**Crystals of space group Pmmm: density and mean nearest-neighbour distance**

For 9 crystals of space group Pmmm, the density and mean nearest-neighbour distance were calculated with r2SCAN+rVV10 using VASP, and the results are given below. The mean atomic mass listed in the table follows from the formula of each crystal rather than from the computed results.

```
crystal     mean atomic mass (u)  density (g/cm³)  mean nearest-neighbour distance (Å)
TiAlCoMo                   57.43              6.9                               2.5781
ZrHfSi2                    81.47              7.6                               2.7111
HfTiSiGe                   81.77              8.1                               2.6230
Al4CoNi2Cu                 43.47              6.1                               2.4686
TaCoRhRu                  110.97             13.6                               2.6602
YAl3N4                     28.23              4.7                               2.0688
FePd2Pt                   115.94             13.4                               2.6852
SiGe3O8                    31.16              5.8                               1.8464
Ti3WSi4                    54.97              6.4                               2.5636
```

For most crystals in the table, a larger mean nearest-neighbour distance is accompanied by a higher mean atomic mass. One deviation is found for ZrHfSi2 and TaCoRhRu. The mean nearest-neighbour distance is 2.7111 Å for ZrHfSi2 and 2.6602 Å for TaCoRhRu, while the mean atomic mass is 81.47 u and 110.97 u, so the mean atomic mass of ZrHfSi2 is lower despite its larger mean nearest-neighbour distance. The largest mean nearest-neighbour distance in the table is found for ZrHfSi2 (2.7111 Å), the smallest for SiGe3O8 (1.8464 Å).